## Crystals that contain hafnium: band gaps

This file covers 10 crystals that contain hafnium. Their band gaps are results of calculations with vdW-DF2 in SIESTA, not measured values. Before the present calculations, each structure was relaxed with PBEsol. Unlike the other columns, the mean atomic mass is obtained from the formula alone.

| crystal | band gap (eV) | mean atomic mass (u) |
|---|---|---|
| CaHfNi10 (P6/mmm) | 0.000 | 67.1 |
| HfTi3Se8 (Cmmm) | 0.000 | 79.5 |
| HfNi3PtSi (P3m1) | 0.000 | 96.3 |
| CaHfAu10 (P6/mmm) | 0.000 | 182.4 |
| HfC (rock salt) | 0.000 | 95.3 |
| HfTiPb2O6 (P4/mmm) | 1.735 | 73.7 |
| HfTiSnPbO6 (F-43m) | 2.239 | 64.8 |
| Sr2HfTiO6 (I4/m) | 2.775 | 49.8 |
| Y2Hf2O7 (Fd-3m) | 3.374 | 58.8 |
| HfTiO4 (Pmn2_1) | 3.423 | 48.4 |

Across the table, the band gap mostly falls as the mean atomic mass rises, though not in every case. HfTiPb2O6 and CaHfNi10 run against the tendency: with a mean atomic mass of 73.7 u against 67.1 u, HfTiPb2O6 has the higher mean atomic mass, whereas its band gap, 1.735 eV against 0.000 eV, is larger. The mean band gap is 2.709 eV for the 5 crystals that contain oxygen and 0.000 eV for the rest of the table.